## Sulfur-doped crystals: calculated maximum gap near the Fermi level and maximum atomic spin moment

The table below lists 6 sulfur-doped crystals together with their maximum gap near the Fermi level and maximum atomic spin moment, all of which were calculated with LDA in VASP.

| crystal | crystal structure | defect | max. gap near the Fermi level (eV) | max. spin moment of an atom (μB) |
|---|---|---|---|---|
| CsKHI | P4mm | S-doped, cell of 32 atoms | 2.9 | 0.12 |
| Si2GeN4 | P2_1/m | S-doped, cell of 28 atoms | 1.7 | 0.28 |
| Cs2HgF4 | I4/mmm | S-doped, −1.5% biaxial strain in the (001) plane, cell of 35 atoms | 1.8 | 0.31 |
| BaCaCl2F2 | P4mm | S-doped, cell of 24 atoms | 2.7 | 0.37 |
| RbKIBr | R3m | S-doped, cell of 28 atoms | 3.4 | 0.45 |
| Li6VBr8 | Fm-3m | S-doped, cell of 30 atoms | 1.1 | 2.21 |

The maximum atomic spin moment ranges from 0.12 μB for S-doped CsKHI up to 2.21 μB for S-doped Li6VBr8, so these two crystals mark the smallest and the largest maximum atomic spin moment in the table. For this set of crystals, the maximum gap near the Fermi level and the maximum atomic spin moment vary largely independently of one another.